Here we collect calculated values of the minimum optical phonon frequency and band gap for 10 crystals that contain scandium. Every value comes from PBEsol calculations run in VASP.

| crystal | structure | min. optical phonon at Γ (cm⁻¹) | band gap (eV) |
|---|---|---|---|
| ScGaO3 | R-3c | −104 | 3.129 |
| ScCuSeS | Pmm2 | 48 | 1.110 |
| ScAlIn2N4 | I-4m2 | −164 | 0.844 |
| ScAlInN3 | I4mm | −93 | 0.734 |
| Ba2ScSbO6 | P4/mmm | 94 | 0.626 |
| Lu2ScInN4 | I-4m2 | 126 | 0.536 |
| ScSn2 | cubic Laves | −66 | 0.000 |
| ScZnSb | half-Heusler | 127 | 0.000 |
| ScTaAlGa | Pmm2 | 98 | 0.000 |
| ScTaH2 | Pmmm | 143 | 0.000 |

There is a tendency, rather than a strict rule, for a higher minimum optical phonon frequency to accompany a smaller band gap. Compare Lu2ScInN4 with ScSn2. The minimum optical phonon frequency is 126 cm⁻¹ for Lu2ScInN4 and −66 cm⁻¹ for ScSn2, so Lu2ScInN4 has the higher minimum optical phonon frequency, but its band gap is larger: 0.536 eV against 0.000 eV. Imaginary frequencies are written as negative numbers in this table. Such a frequency indicates that the structure, as set up here, is not stable.